### Crystals that contain hafnium, calculated density of states near the Fermi level, Poisson's ratio, shear modulus and bulk modulus

The table lists the density of states near the Fermi level, Poisson's ratio, shear modulus and bulk modulus of 9 crystals that contain hafnium, calculated with RPBE in SIESTA.

| crystal | structure | DOS within 0.2 eV of the Fermi level (states/eV per atom) | Poisson's ratio | shear modulus (GPa) | bulk modulus (GPa) |
|---|---|---|---|---|---|
| Hf2Co | antifluorite | 0.84 | 0.40 | 28 | 128 |
| HfN | wurtzite | 0.71 | 0.38 | 45 | 180 |
| HfN | zinc blende | 0.32 | 0.31 | 84 | 190 |
| HfAs | rock salt | 0.48 | 0.30 | 55 | 121 |
| HfNbCl6 | Fm-3m | 0.77 | 0.29 | 25 | 52 |
| HfN | NiAs type | 0.38 | 0.27 | 125 | 234 |
| HfN | rock salt | 0.31 | 0.26 | 150 | 262 |
| HfN | WC type | 0.81 | 0.26 | 132 | 229 |
| HfNbC2 | P4/mmm | 0.31 | 0.21 | 192 | 262 |

Crystals with a higher density of states near the Fermi level mostly have a lower shear modulus. HfN (WC type) is an exception: its density of states near the Fermi level is higher than that of HfAs (0.81 states/eV per atom against 0.48 states/eV per atom), yet its shear modulus is higher (132 GPa against 55 GPa).